# Computed volume per atom and net spin moment per atom for crystals that contain germanium

This table lists 8 crystals that contain germanium. For each one it gives the volume per atom and net spin moment per atom. All values were calculated with PBE in VASP.

```json
[
  {"crystal": "LaYCo2Ge4 (Immm)", "volume per atom (Å³)": 18.4, "net moment per atom (μB)": 0.0},
  {"crystal": "Ni2Hg3Ge (Fd-3m)", "volume per atom (Å³)": 17.0, "net moment per atom (μB)": 0.0},
  {"crystal": "Y2Fe3Ge5 (Ibam)", "volume per atom (Å³)": 16.5, "net moment per atom (μB)": 0.2},
  {"crystal": "ZrNiGe (Pnma)", "volume per atom (Å³)": 15.8, "net moment per atom (μB)": 0.0},
  {"crystal": "Ti4Ni4Ge7 (I4/mmm)", "volume per atom (Å³)": 14.3, "net moment per atom (μB)": 0.0},
  {"crystal": "LaFe9Ge4 (I4/mcm)", "volume per atom (Å³)": 14.0, "net moment per atom (μB)": 1.2},
  {"crystal": "Ti2Co2SiGe (P-6m2)", "volume per atom (Å³)": 13.7, "net moment per atom (μB)": 0.4},
  {"crystal": "Fe4CoGeC2 (I4/mcm)", "volume per atom (Å³)": 9.7, "net moment per atom (μB)": 0.6}
]
```

Put the volume per atom next to the net spin moment per atom. Mostly, when one goes up, the other goes down. The trend isn't perfect. Compare Y2Fe3Ge5 with Ti4Ni4Ge7. Volume per atom: 16.5 Å³ and 14.3 Å³. Net spin moment per atom: 0.2 μB and 0.0 μB. So Y2Fe3Ge5 has the larger volume per atom, but its net spin moment per atom is larger.